All values in the table were calculated with r2SCAN+rVV10 in VASP 6.6.1 and give the elastic constant C11 and mean nearest-neighbour distance of 9 crystals that contain aluminium.

| crystal | structure | C11 (GPa) | mean nearest-neighbour distance (Å) |
|---|---|---|---|
| Lu2MgAl | Heusler | 88.19 | 3.0957 |
| Al4Se3S | P3m1 | 104.12 | 2.4120 |
| Al3AsP2 | P3m1 | 162.95 | 2.3784 |
| Al3P2N | P3m1 | 179.51 | 2.1262 |
| Al2AuPd | Heusler | 186.93 | 2.6855 |
| Al2Ru | I4/mmm | 330.89 | 2.5824 |
| AlRu2Mo | Heusler | 363.89 | 2.6296 |
| TiAlRu2 | Heusler | 371.84 | 2.6178 |
| TaAlRu2 | Heusler | 478.47 | 2.6593 |

No clear relation between mean nearest-neighbour distance and elastic constant C11 appears in these data. A pair with similar mean nearest-neighbour distance but clearly different elastic constant C11 is Al2AuPd (2.6855 Å, 186.93 GPa) and TaAlRu2 (2.6593 Å, 478.47 GPa). Crystals that contain ruthenium (4 in the table) average 386.27 GPa in elastic constant C11, the others 144.34 GPa. In the table, the highest elastic constant C11 belongs to TaAlRu2 (478.47 GPa) and the lowest elastic constant C11 to Lu2MgAl (88.19 GPa).